# Data brief: formation energy, density and volume per atom of crystals of three elements

Using LDA in VASP, the formation energy, density and volume per atom were calculated for 20 crystals of three elements, and the results are tabulated below. The mean atomic mass is fixed by the formula and does not depend on the calculations.

```
crystal              formation energy (eV/atom)  density (g/cm³)  mean atomic mass (u)  volume per atom (Å³)
Fe2SiO4 (Fmm2)                          −1.8502              4.5                    29                  10.8
CdSnO3 (R-3)                            −1.7668              7.3                    56                  12.7
Tl4BrCl3 (Pmmm)                         −1.0152              8.0                   125                  26.1
Sr2HN (R-3m)                            −0.8690              4.3                    48                  18.6
LuAuGe (P6_3mc)                         −0.8295             13.0                   148                  19.0
NiPtSi2 (Pmc2_1)                        −0.6675              9.8                    77                  13.1
Al2CoRu (P4/mmm)                        −0.6577              7.4                    53                  12.0
NbPtSi2 (P4/mmm)                        −0.5471             10.1                    86                  14.2
Ta3MoC4 (Pm-3m)                         −0.4730             13.4                    86                  10.6
CoPdSi4 (R-3m)                          −0.4691              5.6                    46                  13.8
Ga2AsP (R3m)                            −0.3535              4.9                    61                  20.8
B3P2N (Cmcm)                            −0.3492              2.3                    18                  12.8
Ga5As4P (I-4)                           −0.3372              5.2                    68                  21.6
Cd4Te3Se (R-3m)                         −0.2894              7.5                   114                  25.1
LaMg2Cu9 (P6_3/mmc)                     −0.1536              7.5                    63                  14.0
In5Sb4As (R3m)                          −0.0939              5.8                   114                  32.4
Al2AgAu (Cmmm)                          −0.0929              9.1                    90                  16.4
InAgS (Cmme)                             0.0288              5.1                    85                  27.8
NiAu2Sn (Heusler)                        0.0334             14.7                   143                  16.1
B4SbN3 (P-6m2)                           1.0843              3.5                    26                  12.1
```

On the whole, the density rises with the mean atomic mass. In5Sb4As and NiPtSi2 run against this: In5Sb4As has the higher mean atomic mass (114 u against 77 u), yet its density is lower, 5.8 g/cm³ against 9.8 g/cm³.

Although the atoms of In5Sb4As are heavier, each occupies 32.4 Å³, against 13.1 Å³ in NiPtSi2. Since density is mean atomic mass divided by volume per atom, that makes In5Sb4As the less dense. Of the entries, 3 contain gold. Their mean density is 12.3 g/cm³, compared with 6.6 g/cm³ for the others. With mean atomic mass values of 86 u and 85 u, Ta3MoC4 and InAgS are nearly matched, while their density values of 13.4 g/cm³ and 5.1 g/cm³ are not. The density of NiAu2Sn is the highest in the table, at 14.7 g/cm³, and that of B3P2N the lowest, at 2.3 g/cm³.